The data set contains 12 crystals of space group P-6m2. For each, the bulk modulus, elastic constant C33 and elastic constant C13 were calculated with PET-MAD-S 1.6, using UPET.

| crystal | bulk modulus (GPa) | C33 (GPa) | C13 (GPa) |
|---|---|---|---|
| NbMo3N4 | 264.50 | 569.9 | 156.3 |
| HfNb2VN4 | 260.05 | 594.4 | 97.7 |
| Zr4AlSiN2 | 140.63 | 227.2 | 95.4 |
| ScTaP2 | 129.93 | 232.2 | 89.3 |
| Al6CuIr | 119.42 | 220.6 | 63.7 |
| InAu2Sb | 84.04 | 140.5 | 56.4 |
| InCu2Sb | 82.89 | 138.5 | 52.9 |
| Ti4AlBiC2 | 125.59 | 226.0 | 52.8 |
| InAg2Sb | 62.85 | 120.4 | 40.8 |
| La2TiS2N2 | 104.11 | 308.2 | 26.6 |
| KHfPBr2 | 41.90 | 66.3 | 16.5 |
| Na6BiP | 21.45 | 53.2 | 3.8 |

Within the table, the bulk modulus is highest for NbMo3N4, at 264.50 GPa, and lowest for Na6BiP, at 21.45 GPa. Crystals with a higher bulk modulus tend to have a higher elastic constant C33 as well, although the relation is not strict. The tendency does not hold for Zr4AlSiN2 and La2TiS2N2. Although the bulk modulus of Zr4AlSiN2 is higher (140.63 GPa compared with 104.11 GPa), its elastic constant C33, 227.2 GPa, is lower than that of La2TiS2N2, 308.2 GPa.